Calculated defect formation energy, maximum shift of a host atom and outward shift of the neighbours of point defects in crystals that contain sulfur

For each of 12 point defects in crystals that contain sulfur, the table gives the defect formation energy, maximum shift of a host atom and outward shift of the neighbours as calculated with MACE-MPA-0 in MACE.

| crystal | crystal structure | defect | defect formation energy (eV) | max. shift of a host atom (Å) | mean outward shift of neighbours (Å) |
|---|---|---|---|---|---|
| La4MgS6O | P6_3mc | Mg-on-La antisite (10-fold site), cell of 24 atoms | 3.204 | 0.295 | −0.29 |
| Ge4Te3S | Pm | Ge-on-Te antisite (site 3 of 3), cell of 32 atoms | 1.063 | 0.575 | −0.26 |
| In2CS | P3m1 | S vacancy, cell of 35 atoms | 1.575 | 0.372 | −0.19 |
| Zr2SN2 | P6_3/mmc | N-on-S antisite, cell of 30 atoms | 2.731 | 0.147 | −0.07 |
| Mg2Zn3S5 | R3m | Zn-on-Mg antisite (site 1 of 2), cell of 30 atoms | 1.167 | 0.085 | −0.07 |
| TaS2 | – | Ta vacancy, sheet, cell of 35 atoms | 0.153 | 0.164 | −0.03 |
| ScVSi2S2 | P4mm | V vacancy, cell of 23 atoms | 1.287 | 0.149 | 0.01 |
| Sr2SeS | P4/nmm | S vacancy (site 1 of 2), cell of 31 atoms | 4.904 | 0.113 | 0.03 |
| Pb2SeS | Pmmm | Se-on-S antisite, +0.75% biaxial strain in the (100) plane, cell of 32 atoms | −0.080 | 0.058 | 0.05 |
| Zn3Cd3SeS5 | P3m1 | Zn vacancy (site 3 of 3), cell of 35 atoms | 3.195 | 0.134 | 0.07 |
| HfSeS | – | Se vacancy, sheet, cell of 35 atoms | 2.554 | 0.354 | 0.35 |
| Zr2TeSeS2 | – | S vacancy (site 1 of 2), sheet, cell of 35 atoms | 2.784 | 0.457 | 0.42 |

Sorting by outward shift of the neighbours does not bring the values of maximum shift of a host atom into any recognizable order. Of the crystals listed, the Ge-on-Te antisite in Ge4Te3S has the largest maximum shift of a host atom (0.575 Å) and the Se-on-S antisite in Pb2SeS the smallest (0.058 Å). The defects are neutral. Their energies refer to atoms exchanged with the pure elements.